**Shear modulus, formation energy and longitudinal speed of sound of crystals of space group P-43m**

For 17 crystals of space group P-43m, the shear modulus, formation energy and longitudinal speed of sound were calculated with PBE using VASP, and the results are collected in the table below.

| crystal | shear modulus (GPa) | formation energy (eV/atom) | longitudinal speed of sound (km/s) |
|---|---|---|---|
| CuAg3Br4 | 5.81 | -0.398 | 2.79 |
| Cu3AgBr4 | 9.30 | -0.340 | 3.18 |
| CdHg3Se4 | 13.94 | -0.305 | 2.97 |
| Cd3HgSe4 | 14.18 | -0.514 | 3.27 |
| Zn3CdSe4 | 22.30 | -0.673 | 4.00 |
| Al3GaSb4 | 29.00 | -0.163 | 4.46 |
| GePb4C3 | 31.73 | 1.275 | 3.46 |
| Al3InAs4 | 35.44 | -0.414 | 5.15 |
| Ge7Sn | 38.78 | 0.029 | 4.56 |
| Al3InP4 | 42.35 | -0.520 | 6.66 |
| Li4Zn4AsP3 | 48.07 | -0.552 | 5.68 |
| Si4Ge3Sn | 49.37 | 0.085 | 5.79 |
| GaIn3N4 | 60.81 | -0.009 | 5.70 |
| Ga3BP4 | 63.03 | -0.284 | 6.69 |
| Ti4NiPt3Si4 | 73.66 | -0.890 | 5.72 |
| Ti4Ni3PtSi4 | 84.32 | -0.792 | 6.63 |
| Si3C5 | 216.74 | 0.150 | 12.78 |

The highest shear modulus here is that of Si3C5, 216.74 GPa, and the lowest is found for CuAg3Br4, 5.81 GPa. If the crystals are compared in pairs, the one with the higher longitudinal speed of sound usually also has the higher shear modulus. Compare Al3InP4 with GaIn3N4: Al3InP4 has the higher longitudinal speed of sound (6.66 km/s against 5.70 km/s) but the lower shear modulus (42.35 GPa against 60.81 GPa). Whether all of these crystals can be made is not something this type of calculation can answer, and some exist only on paper.